The distance to the site's neighbours, change in volume per atom and density of states near the Fermi level of 7 point defects in crystals that contain silicon are listed in the table below. All values were calculated at the PBEsol level with VASP.

```
crystal	crystal structure	defect	mean distance to neighbours (Å)	change in volume (%)	DOS within 0.4 eV of the Fermi level (states/eV per atom)
NiPtSi2	P4mm	Co-doped, cell of 32 atoms	2.3469	-1.792	0.25
TaSiAs	P4/nmm	Ge-doped, +1% biaxial strain in the (001) plane, cell of 24 atoms	2.5951	0.190	0.25
PtSi	Pnma	25% Al	2.6175	0.514	0.21
SiC	Pmma	Al-doped, cell of 32 atoms	1.9676	0.858	0.11
TaSi2	P6_422	Zr-doped, cell of 27 atoms	2.7275	1.291	0.29
ZrTi2TaSi8	Pmm2	12.5% Sb	2.6962	6.532	0.48
PdPtIr2Si4	Pm	25% In	2.7235	8.001	0.28
```

- Among the crystals considered, ZrTi2TaSi8 with 12.5% Sb has the highest density of states near the Fermi level, at 0.48 states/eV per atom, while the lowest density of states near the Fermi level, 0.11 states/eV per atom, is obtained for Al-doped SiC.
- A tendency for the density of states near the Fermi level to be higher in crystals whose distance to the site's neighbours is larger can be seen in the table.
- A deviation is observed for PtSi with 25% Al compared with Co-doped NiPtSi2. Its distance to the site's neighbours is larger (2.6175 Å against 2.3469 Å), but its density of states near the Fermi level (0.21 states/eV per atom) is lower than that of Co-doped NiPtSi2 (0.25 states/eV per atom).
- Nearly the same distance to the site's neighbours is calculated for ZrTi2TaSi8 with 12.5% Sb (2.6962 Å) and PdPtIr2Si4 with 25% In (2.7235 Å), while the values of the density of states near the Fermi level, 0.48 states/eV per atom and 0.28 states/eV per atom, are clearly different.
- When the crystals are grouped, the 3 that contain tantalum show a mean density of states near the Fermi level of 0.34 states/eV per atom, while the remainder show 0.21 states/eV per atom.